The values of maximum atomic spin moment and work function in this table are calculated, not measured. They come from PBEsol runs in VASP for 7 films that contain selenium.

| crystal | crystal structure | film | max. spin moment of an atom (μB) | work function (eV) |
|---|---|---|---|---|
| Ca3V3Se2O7(100) | – | 8 Å, Se at the surface | 1.27 | 4.776 |
| MnNi2Se3(001) | – | 8 Å, Ni at the surface | 3.57 | 4.736 |
| La2Co2Se2O3(100) | I4/mmm | 4.0 Å | 2.08 | 4.393 |
| GaMo4Se8(001) | F-43m | 10.1 Å | 0.15 | 4.917 |
| Ti7Se2S5(11-20) | – | 11 Å, Se at the surface | 0.87 | 3.788 |
| VCrSe2(10-10) | P-3m1 | 6.3 Å | 3.17 | 4.571 |
| FeSe(10-10) | NiAs type | 12.9 Å | 2.25 | 4.987 |

These data show no clear trend of work function with maximum atomic spin moment. The maximum atomic spin moment ranges from 0.15 μB for GaMo4Se8(001) to 3.57 μB for MnNi2Se3(001).